On the substitution energy and change in volume per atom of point defects in crystals that contain selenium

The following table lists 9 point defects in crystals that contain selenium together with their substitution energy and change in volume per atom, values that were obtained from PBEsol calculations carried out in GPAW 26.7.0.

```
crystal	crystal structure	defect	substitution energy (eV)	change in volume (%)
ZnCdSeS	P3m1	Cl-doped, cell of 36 atoms	0.320	0.701
CdPbTeSe	R3m	P-doped, cell of 28 atoms	1.391	-1.440
NaInSe2	R-3m	S-doped, cell of 28 atoms	-0.192	-0.917
Zn2SeS	R3m	As-doped, cell of 28 atoms	2.434	-0.150
TlMo3Se3	P6_3/m	In-doped, cell of 28 atoms	0.322	-0.682
Ba2GeTe2Se2	P2_1/m	Bi-doped, cell of 28 atoms	1.644	0.274
Zn3Cd3SeS5	Cm	Al-doped, cell of 24 atoms	0.649	1.832
CdSnSe2	P4/mmm	Sb-doped, cell of 32 atoms	0.987	1.270
Ge4Te2SeS	Pm	Bi-doped, cell of 32 atoms	1.147	0.887
```

Within this set, Al-doped Zn3Cd3SeS5 has the largest change in volume per atom, at 1.832 %, whereas P-doped CdPbTeSe has the smallest change in volume per atom, at −1.440 %. For the crystals considered here, knowing the change in volume per atom says little about the substitution energy, as no consistent relation between them can be seen. Averaging the change in volume per atom separately gives 0.818 % for the 4 crystals that contain sulfur and −0.299 % for the rest of the table. Each defect is neutral, and its energy is calculated for atoms exchanged with the pure elements.